## Data for crystals of two elements: mean nearest-neighbour distance and band gap

Values of mean nearest-neighbour distance and band gap are given for 6 crystals of two elements. They were obtained from rev-vdW-DF2 calculations run in VASP.

| crystal | structure | mean nearest-neighbour distance (Å) | band gap (eV) |
|---|---|---|---|
| MoF6 | Im-3m | 1.846 | 4.137 |
| TaSe2 | R-3m | 2.605 | 0.000 |
| HSe | P4_12_12 | 1.508 | 2.054 |
| SnO | wurtzite | 2.220 | 1.196 |
| TiCd | P4/nmm | 2.853 | 0.000 |
| YZn2 | cubic Laves | 2.868 | 0.000 |

The table shows a broad inverse relation between mean nearest-neighbour distance and band gap: a larger mean nearest-neighbour distance usually accompanies a smaller band gap. An exception is MoF6: its mean nearest-neighbour distance is larger than that of HSe (1.846 Å against 1.508 Å), yet its band gap is larger (4.137 eV against 2.054 eV).